### Formation energy and minimum direct gap in a set of crystals that contain hydrogen

The table below lists the formation energy and minimum direct gap of 11 crystals that contain hydrogen, calculated with PBE+D3(BJ) in VASP. Mean atomic masses are also listed. They follow from the formula of each crystal rather than from the calculations.

| crystal | structure | formation energy (eV/atom) | mean atomic mass (u) | minimum direct gap (eV) |
|---|---|---|---|---|
| CdHgH3F | Amm2 | -0.173 | 55.84 | 2.1 |
| ZnHgH3F | Amm2 | -0.203 | 48.00 | 1.9 |
| MgHgH3F | Amm2 | -0.529 | 41.15 | 0.7 |
| Li3AgAuH5 | Imm2 | -0.156 | 33.07 | 1.2 |
| InAgH4O4 | P2/m | -0.963 | 29.07 | 0.4 |
| KCuH2O2 | C2 | -0.978 | 22.78 | 2.4 |
| CuPH2O2 | C2/m | -0.723 | 21.42 | 1.2 |
| NaGaH4O4 | P2/m | -1.355 | 16.07 | 3.1 |
| Li2H2SO | Pm | -1.149 | 10.66 | 3.5 |
| LiHO | Cmcm | -1.567 | 7.98 | 4.0 |
| H2O | P4_2nm | -1.043 | 6.00 | 5.5 |

The crystals H2O and InAgH4O4 mark the two ends of the range in minimum direct gap, with 5.5 eV and 0.4 eV, respectively. As a rule, though not without exceptions, a larger minimum direct gap is accompanied by a lower mean atomic mass. The trend does not hold for all pairs. The minimum direct gap of CdHgH3F is larger than that of InAgH4O4 (2.1 eV against 0.4 eV), but its mean atomic mass is higher (55.84 u against 29.07 u). Taken as a group, the 7 crystals that contain oxygen have a mean minimum direct gap of 2.9 eV, against 1.5 eV for the rest of the table.